### Table of mean nearest-neighbour distance, density and lattice parameter c for crystals of space group P-62m

The mean nearest-neighbour distance, density and lattice parameter c given here for 6 crystals of space group P-62m are results of r2SCAN+D3(BJ) calculations run in GPAW. The mean atomic mass follows from the chemical formula alone.

| crystal | mean nearest-neighbour distance (Å) | density (g/cm³) | c (Å) | mean atomic mass (u) |
|---|---|---|---|---|
| BaCl2 | 3.15 | 3.975 | 4.62 | 69.41 |
| BaBr2 | 3.31 | 4.852 | 4.85 | 99.05 |
| BaI2 | 3.56 | 5.147 | 5.18 | 130.38 |
| ScB5N6 | 1.50 | 2.696 | 6.14 | 15.25 |
| InB5N6 | 1.51 | 3.540 | 6.39 | 21.08 |
| AlB5N6 | 1.48 | 2.425 | 6.41 | 13.76 |

No crystal changes position when the sorting key is switched from the mean atomic mass to the mean nearest-neighbour distance. Down the group, BaCl2 3.15 Å, BaBr2 3.31 Å, BaI2 3.56 Å, the mean nearest-neighbour distance increases at every step.